We calculate the defect formation energy and outward shift of the neighbours of 7 point defects in crystals that contain indium with MACE-MPA-0, using MACE 0.3.16, and collect the values in the table below.

| crystal | crystal structure | defect | defect formation energy (eV) | mean outward shift of neighbours (Å) |
|---|---|---|---|---|
| Al2Ga4InSb7 | Cm | Sb vacancy (site 2 of 7), cell of 27 atoms | 1.80 | -0.567 |
| ScInSi2O7 | C2 | O vacancy (site 4 of 4), cell of 32 atoms | 5.66 | -0.168 |
| In2SbAs | R3m | As-on-Sb antisite, cell of 28 atoms | -0.29 | -0.133 |
| AlGaIn2Sb4 | R3m | In-on-Sb antisite (next to 1 Ga and 3 In), cell of 32 atoms | 0.96 | -0.023 |
| Al3InN4 | P3m1 | N vacancy (site 2 of 4), cell of 31 atoms | 3.83 | -0.012 |
| ScAlInN3 | P3m1 | N vacancy (next to 3 Al and 3 Sc), cell of 23 atoms | 3.71 | 0.069 |
| AlIn2AsP2 | Cm | In-on-Al antisite, cell of 36 atoms | 0.75 | 0.149 |

The defect formation energy ranges from -0.29 eV for the As-on-Sb antisite in In2SbAs to 5.66 eV for the O vacancy in ScInSi2O7. Across these crystals, knowing the defect formation energy tells little about the outward shift of the neighbours. Among the 3 crystals that contain antimony, the mean defect formation energy is 0.82 eV, against 3.49 eV for all other entries. All defects carry no charge. Their energies assume that atoms are exchanged with the pure elements.